# Crystals that contain cadmium and their calculated band gaps

The following values are calculated, not measured: band gaps for 12 crystals that contain cadmium, obtained with r2SCAN in GPAW 26.7.0. The crystal structures had been relaxed with PBEsol before these calculations. For clarity, the mean atomic mass is derived from the formula and is not a calculated result.

<table>
<tr><th>crystal</th><th>structure</th><th>mean atomic mass (u)</th><th>band gap (eV)</th></tr>
<tr><td>CdPbTe2</td><td>P3m1</td><td>143.7</td><td>0.953</td></tr>
<tr><td>Cd2Hg2Te3S</td><td>Pm</td><td>130.1</td><td>0.192</td></tr>
<tr><td>CdSe</td><td>zinc blende</td><td>95.7</td><td>1.061</td></tr>
<tr><td>Sc3CdAg2Sn3</td><td>Amm2</td><td>91.0</td><td>0.000</td></tr>
<tr><td>Cd3PbSeS3</td><td>P3m1</td><td>89.9</td><td>1.500</td></tr>
<tr><td>Cd2SeS</td><td>R-3m</td><td>84.0</td><td>0.196</td></tr>
<tr><td>ZnCdSe2</td><td>R3m</td><td>83.9</td><td>1.234</td></tr>
<tr><td>Cd3SeS2</td><td>P3m1</td><td>80.1</td><td>1.191</td></tr>
<tr><td>Cd6SeS5</td><td>P-3m1</td><td>76.1</td><td>0.232</td></tr>
<tr><td>LiCd</td><td>Fd-3m</td><td>59.7</td><td>0.000</td></tr>
<tr><td>CdSiN2</td><td>R3m</td><td>42.1</td><td>0.000</td></tr>
<tr><td>CdTiO3</td><td>R32</td><td>41.7</td><td>2.336</td></tr>
</table>

I see no clear relation between the band gap and the mean atomic mass in this table.

Some of the crystals considered exist only on paper, and calculations of this type do not indicate which of them can be made.